Values of mean nearest-neighbour distance and surface energy for 12 films with (11-20) faces. They were calculated in the unnamed code with PBEsol.

| crystal | crystal structure | film | mean nearest-neighbour distance (Å) | surface energy (J/m²) |
|---|---|---|---|---|
| Ag(11-20) | P6_3/mmc | 8.6 Å | 2.80 | 1.13 |
| Al5SbAs3P(11-20) | R3m | 4.0 Å | 2.40 | 0.62 |
| NaLiCl2(11-20) | R-3m | 11.3 Å | 2.49 | 0.32 |
| ZnS(11-20) | P6_3mc | 3.8 Å | 2.23 | 0.42 |
| AlGa4Sb5(11-20) | R3m | 6.5 Å | 2.65 | 0.59 |
| ScTaC2(11-20) | R-3m | 7.9 Å | 2.15 | 3.46 |
| CdCN2(11-20) | R-3m | 8.8 Å | 1.49 | 0.49 |
| ZrSiC2(11-20) | P3m1 | 4.9 Å | 1.94 | 1.79 |
| LaTiAl4(11-20) | P6/mmm | 8.9 Å | 2.73 | 1.23 |
| Pr2SeO2(11-20) | P-3m1 | 3.9 Å | 2.31 | 0.86 |
| ScGa3C3(11-20) | P-6m2 | 3.4 Å | 1.98 | 0.63 |
| GaIn3N4(11-20) | R3m | 3.4 Å | 1.97 | 1.17 |

In this table, surface energy and mean nearest-neighbour distance show no clear relation. Ag(11-20) has the largest mean nearest-neighbour distance in the table, 2.80 Å. CdCN2(11-20) has the smallest mean nearest-neighbour distance, 1.49 Å.